Crystals of four elements: calculated effective electron mass, effective hole mass and minimum direct gap

Using r2SCAN+rVV10 calculations run in the unnamed plane-wave code, the effective electron mass, effective hole mass and minimum direct gap were determined for 11 crystals of four elements. The results are shown below. Before these calculations, the structures were relaxed with a different method, r2SCAN. The column for the mean atomic mass requires no calculation, as its values are determined by the chemical formula alone.

```
crystal      structure  electron mass (mₑ)  hole mass (mₑ)  minimum direct gap (eV)  mean atomic mass (u)
Al2GeO4F2         Pnma                0.45           2.107                      5.2                    25
Al5As2P2N          R3m                0.19           0.330                      0.4                    36
TaVMoO8             Cm                1.24           2.285                      1.9                    41
LaMnPO          P4/nmm                3.35           0.654                      1.2                    60
LaMnAsO         P4/nmm                8.41           0.473                      1.2                    71
Zn2Cd2HgS5         R3m                0.14           0.394                      1.0                    72
Al2GaIn2As5        R3m                0.06           0.164                      0.6                    73
BeAg2SnSe4         I-4                0.12           0.337                      0.8                    82
LaMnSbO         P4/nmm                3.10           0.396                      1.0                    83
Zn2CdTe2Se          Cm                0.10           0.237                      1.2                    96
LaMnBiO         P4/nmm                2.20           0.344                      0.9                   105
```

The two ends of the range in effective electron mass are marked by LaMnAsO, with 8.41 mₑ, and by Al2GaIn2As5, with 0.06 mₑ. In these crystals, a larger effective electron mass generally goes along with a larger effective hole mass. A counterexample is provided by LaMnAsO, whose effective electron mass of 8.41 mₑ is larger than the 1.24 mₑ of TaVMoO8, while its effective hole mass of 0.473 mₑ is smaller than that of TaVMoO8, which is 2.285 mₑ. The effective electron mass is not monotonic along LaMnPO 3.35 mₑ, LaMnAsO 8.41 mₑ, LaMnSbO 3.10 mₑ, LaMnBiO 2.20 mₑ, even though one element is simply replaced by the next heavier member of its group. Taking the 4 crystals that contain lanthanum as one group, their mean effective electron mass comes to 4.27 mₑ, against 0.33 mₑ for all other crystals in the table.